# Computed mean nearest-neighbour distance and band gap for a set of crystals that contain mercury

Using VASP 6.6.1 at the r2SCAN level, we calculated the mean nearest-neighbour distance and band gap of 11 crystals that contain mercury. The results are tabulated below. The mean atomic mass in the table is not a calculated result but follows directly from the chemical formula.

```
crystal             mean nearest-neighbour distance (Å)  band gap (eV)  mean atomic mass (u)
ZnHgPbSe3 (P3m1)                                   2.63            0.9                 118.3
HgS (rock salt)                                    2.76            0.0                 116.3
SrHgO2 (R-3m)                                      2.12            2.7                  80.1
CaHgSO (P6_3mc)                                    2.32            1.2                  72.2
HgPb2Se3 (P-3m1)                                   2.99            0.2                 142.0
HgPbS2 (P-4m2)                                     2.65            0.7                 118.0
Hg5Te3Se2 (Cm)                                     2.74            0.0                 154.4
Cu2HgI4 (I-42m)                                    2.65            0.9                 119.3
CdHgSeS (P222_1)                                   2.59            0.3                 106.0
Hg3Te2S (P-3m1)                                    2.92            0.0                 148.2
Hg3SnTe2Se2 (Pmmm)                                 2.96            0.0                 141.7
```

Averaged over the 3 crystals that contain tellurium, the band gap is 0.0 eV. The remaining crystals average 0.9 eV. As a rule, though not in every case, the mean nearest-neighbour distance is smaller where the band gap is larger. Compare HgPb2Se3 with HgS: the former has the larger band gap, at 0.2 eV against 0.0 eV, but its mean nearest-neighbour distance of 2.99 Å is larger than the 2.76 Å of HgS.